The following values of density, mean nearest-neighbour distance and band gap were obtained from r2SCAN calculations in VASP 6.6.1 for 7 crystals that contain lithium.

<table>
<tr><th>crystal</th><th>density (g/cm³)</th><th>mean nearest-neighbour distance (Å)</th><th>band gap (eV)</th></tr>
<tr><td>Sr2LiAuO4 (P4/mmm)</td><td>6.58</td><td>2.1768</td><td>1.669</td></tr>
<tr><td>LiNbO3 (cubic perovskite)</td><td>4.04</td><td>2.1285</td><td>2.111</td></tr>
<tr><td>LiAlTe2 (I-42d)</td><td>3.99</td><td>2.6638</td><td>2.770</td></tr>
<tr><td>LiZr2S4 (C2/m)</td><td>3.68</td><td>2.5732</td><td>0.000</td></tr>
<tr><td>Ca2LiGe (F-43m)</td><td>2.78</td><td>3.1403</td><td>0.000</td></tr>
<tr><td>LiHSe (Pmc2_1)</td><td>2.62</td><td>1.8506</td><td>3.186</td></tr>
<tr><td>NaLiO2 (P6_3/mmc)</td><td>2.52</td><td>1.9146</td><td>2.788</td></tr>
</table>

Among these crystals, the mean nearest-neighbour distance of Ca2LiGe is the largest, at 3.1403 Å. That of LiHSe is the smallest, at 1.8506 Å. On the whole, a larger mean nearest-neighbour distance goes together with a smaller band gap in this table. One exception concerns LiAlTe2 and Sr2LiAuO4. The mean nearest-neighbour distance is larger for LiAlTe2 (2.6638 Å) than for Sr2LiAuO4 (2.1768 Å), while the band gap of LiAlTe2, at 2.770 eV, is larger than that of Sr2LiAuO4, at 1.669 eV.